Using r2SCAN in VASP 6.6.1, we calculated the net spin moments per atom of 8 crystals of four elements, and the results are listed below. Structure relaxation was done separately, with PBE+U, ahead of the calculations reported here. The column for mean atomic mass is taken from the formula of each crystal, not from the calculations.

```
crystal	net moment per atom (μB)	mean atomic mass (u)
FeAgSnO4 (Pmc2_1)	0.00	49.49
VInSi2O6 (C2/c)	0.20	31.79
GaTl2CoF7 (Imma)	0.00	60.95
K2Ni3Si5O14 (P-1)	0.25	25.78
Na3CrNi3O8 (R-3m)	0.33	28.34
Li2MnSeO6 (Pnn2)	0.30	24.38
CsVAs2O8 (C2/m)	0.00	38.47
LiCrPdF6 (P-31c)	0.11	31.04
```

A higher mean atomic mass mostly comes with a smaller net spin moment per atom in this table, though not in every case. Exceptions exist. For VInSi2O6, the mean atomic mass is 31.79 u and the net spin moment per atom 0.20 μB, for LiCrPdF6 they are 31.04 u and 0.11 μB, so the mean atomic mass of VInSi2O6 is higher while its net spin moment per atom is larger.